# Comparison of minimum direct gap and volume per atom across crystals that contain barium

Listed below are 7 crystals that contain barium with their minimum direct gap and volume per atom. All values were computed with r2SCAN using VASP 6.6.1.

| crystal | structure | minimum direct gap (eV) | volume per atom (Å³) |
|---|---|---|---|
| BaSrZr2O6 | Imm2 | 4.088 | 14.4 |
| BaSrZr2O6 | Cmmm | 3.949 | 14.5 |
| BaNa2S2 | P-3m1 | 3.622 | 27.0 |
| Ba2CdS3 | Pnma | 2.640 | 28.4 |
| Ba2Ti3PbO9 | P-3m1 | 2.469 | 12.6 |
| BaMgHfTiO6 | F-43m | 2.223 | 12.9 |
| BaSrSn2S6 | Imm2 | 0.321 | 24.9 |

At the two ends of the range in volume per atom stand Ba2CdS3, with 28.4 Å³, and Ba2Ti3PbO9, with 12.6 Å³. Sorting by minimum direct gap gives no consistent order in volume per atom. It should be kept in mind that such calculations do not establish whether these crystals can all be made. Some exist only on paper.